The following table contains calculated values of the band gap and density for 10 crystals that contain scandium. The calculations were carried out in VASP with PBE. It should be noted that the mean atomic mass is taken from the formula rather than from the calculations.

```
crystal,structure,band gap (eV),density (g/cm³),mean atomic mass (u)
Sc2S3,C2/m,0.979,2.883,37.2
ScSn2,I4_1/amd,0.000,6.544,94.1
Sc2In2CdHgC4,P-4m2,0.211,6.445,68.1
CaSc2TiO6,R3,3.405,3.741,27.4
ScTaGe2O8,I-4,3.393,6.698,41.6
ScAl2Ga3N6,P31m,2.604,4.599,32.7
ScNbIr6B,F-43m,0.000,16.647,144.7
ScTi3Al12,P4mm,0.000,3.274,32.0
Li3Sc2AlAs3I3,P31m,1.121,4.103,61.9
ScAlInN3,P2_1/m,1.718,5.739,38.1
```

Of the crystals listed, ScNbIr6B has the highest density, at 16.647 g/cm³, and Sc2S3 the lowest, at 2.883 g/cm³. For most entries, a higher density is accompanied by a higher mean atomic mass.

CaSc2TiO6 and Sc2S3 run against this tendency. Although CaSc2TiO6 has the higher density (3.741 g/cm³, compared with 2.883 g/cm³ for Sc2S3), its mean atomic mass of 27.4 u is lower than the 37.2 u of Sc2S3. Because density is the mean atomic mass divided by the volume per atom, the smaller density of Sc2S3 relative to CaSc2TiO6 is explained by the room its atoms take up. Its volume per atom is 21.44 Å³, compared with 12.15 Å³ for CaSc2TiO6, which more than offsets its heavier atoms. Similarly, the tendency is not reproduced in the comparison of ScTaGe2O8 with Sc2In2CdHgC4. Of the two, ScTaGe2O8 has the higher density (6.698 g/cm³, compared with 6.445 g/cm³ for Sc2In2CdHgC4), while its mean atomic mass (41.6 u) is lower than that of Sc2In2CdHgC4 (68.1 u). Sc2In2CdHgC4 is the less dense of the two although its atoms are heavier. This is explained by the larger volume per atom of Sc2In2CdHgC4, 17.54 Å³ against 10.31 Å³ for ScTaGe2O8. Since density is the mean atomic mass divided by the volume per atom, the larger volume outweighs the larger mass.

The band gaps given here were calculated with PBE and are therefore usually smaller than measured ones.